Below are maximum zone-centre phonon frequency without LO shift, mean nearest-neighbour distance and lattice parameter c of 11 crystals of the NiAs type. They come from SevenNet-l3i5 calculations run in SevenNet.

```
crystal,"max. phonon at Γ, no LO shift (cm⁻¹)",mean nearest-neighbour distance (Å),c (Å)
AuSn,109.1,2.904,5.8169
MnSe,216.7,2.678,5.9564
PdSe,124.6,2.670,5.8578
CuIr,240.5,2.667,8.6575
NiTe,228.0,2.653,5.2705
CuSn,198.9,2.632,5.0598
TiSe,204.1,2.609,6.8288
NiSb,234.2,2.596,5.1282
NiSe,255.6,2.499,5.2059
MoP,404.0,2.465,6.5363
NiS,299.4,2.373,5.2017
```

AuSn has the largest mean nearest-neighbour distance in the table, at 2.904 Å. NiS has the smallest, at 2.373 Å. As a tendency, a larger mean nearest-neighbour distance goes with a lower maximum zone-centre phonon frequency without LO shift. The tendency does not hold for CuIr and TiSe. CuIr has a larger mean nearest-neighbour distance (2.667 Å vs. 2.609 Å). Its maximum zone-centre phonon frequency without LO shift is nonetheless higher (240.5 cm⁻¹ vs. 204.1 cm⁻¹). A further exception is MnSe compared with CuSn. The mean nearest-neighbour distance of MnSe is larger: 2.678 Å versus 2.632 Å. Its maximum zone-centre phonon frequency without LO shift is still higher: 216.7 cm⁻¹ versus 198.9 cm⁻¹. Each step down the group in NiS 2.373 Å, NiSe 2.499 Å, NiTe 2.653 Å brings a rise in the mean nearest-neighbour distance.